**Values of band gap and formation energy in crystals that contain scandium**

Here are 8 crystals that contain scandium with their band gap and formation energy. The values were calculated with PBE, using VASP. I should add that the mean atomic mass was not calculated in the runs. You get it from the formula alone.

```
crystal	band gap (eV)	mean atomic mass (u)	formation energy (eV/atom)
Sc3AlN4 (Pmmm)	0.3	27.2	-1.65
Mg2Sc (I4_1/amd)	0.0	31.2	0.00
Sc7InN8 (R-3m)	0.2	33.8	-1.62
YScO3 (Pmm2)	1.7	36.4	-3.28
CaSc2Si2 (P4mm)	0.1	37.2	-0.27
Na3Sc3Ag6As4P2 (P321)	0.0	67.4	-0.54
ScFeRh (Imma)	0.0	67.9	-0.53
Sc2GeTe2S2 (Imm2)	0.0	68.8	-1.00
```

On the whole, the band gap goes down as the formation energy goes up: where the formation energy is higher, the band gap is mostly smaller. The tendency does not hold for CaSc2Si2 and Sc2GeTe2S2. Although CaSc2Si2 has a higher formation energy (−0.27 eV/atom against −1.00 eV/atom), its band gap (0.1 eV) is larger than that of Sc2GeTe2S2 (0.0 eV).